Point defects in crystals that contain bismuth: substitution energy and maximum gap near the Fermi level

Using Quantum ESPRESSO and PBE, I worked out the substitution energy and maximum gap near the Fermi level of 10 point defects in crystals that contain bismuth. The results are gathered in the table.

```
crystal	crystal structure	defect	substitution energy (eV)	max. gap near the Fermi level (eV)
ScBiO3	R3c	Sn-doped, cell of 30 atoms	6.469	2.369
LuBi2ClO4	P4/mmm	S-doped, cell of 32 atoms	2.692	1.089
AlBi3O6	R3	Pb-doped, cell of 30 atoms	0.728	2.401
BiSb3Te6	–	Cl-doped, sheet, cell of 20 atoms	-0.261	0.547
Bi2Sb4Te3Se6	–	S-doped, sheet, cell of 30 atoms	0.125	0.801
K2NbBiO6	Fm-3m	Ta-doped, cell of 40 atoms	-0.616	0.923
Cu3BiS3	P2_12_12_1	Ge-doped, cell of 28 atoms	0.173	0.718
Bi2Te3	–	P-doped, sheet, cell of 35 atoms	1.675	0.892
Al3BiO6	R3	Sn-doped, cell of 40 atoms	0.084	1.454
KBiF6	Ia-3	Rb-doped, cell of 32 atoms	-0.036	5.116
```

The substitution energies range from -0.616 eV for Ta-doped K2NbBiO6 up to 6.469 eV for Sn-doped ScBiO3. There is no obvious pattern connecting the maximum gap near the Fermi level with the substitution energy in this set. Sn-doped ScBiO3 and Pb-doped AlBi3O6 have almost the same maximum gap near the Fermi level, 2.369 eV and 2.401 eV, but clearly different substitution energies: 6.469 eV and 0.728 eV. Each defect is neutral, and its energy is given for atoms exchanged with the pure elements.